What follows is a set of 6 point defects in crystals that contain niobium, with the maximum atomic spin moment and maximum gap near the Fermi level of each worked out by calculation with PW91 in SIESTA. The crystal structures had already been relaxed with PBE before these calculations were made.

```
crystal    crystal structure                                      defect  max. spin moment of an atom (μB)  max. gap near the Fermi level (eV)
Li2TaNbO6                 R3  Li vacancy (site 1 of 2), cell of 39 atoms                               0.1                                 3.3
LiNbO3                   R3c                Li vacancy, cell of 39 atoms                               0.1                                 3.2
Nb3Ga3N8                  Pm                  Zn-doped, cell of 28 atoms                               0.2                                 1.5
NbAlO4                  C2/m                   N-doped, cell of 48 atoms                               0.6                                 2.0
TaNbO5                Pmn2_1                   P-doped, cell of 28 atoms                               0.7                                 0.3
Nb2O5                   C2/c                Nb vacancy, cell of 27 atoms                               1.4                                 1.6
```

As a loose trend, the maximum gap near the Fermi level is smaller in those crystals whose maximum atomic spin moment is larger. One pair that breaks the pattern is N-doped NbAlO4 and Zn-doped Nb3Ga3N8. Although N-doped NbAlO4 has a larger maximum atomic spin moment (0.6 μB, compared with 0.2 μB for Zn-doped Nb3Ga3N8), its maximum gap near the Fermi level is larger (2.0 eV, compared with 1.5 eV). Of all the crystals here, the Li vacancy in Li2TaNbO6 has the largest maximum gap near the Fermi level, at 3.3 eV, and P-doped TaNbO5 the smallest maximum gap near the Fermi level, at 0.3 eV.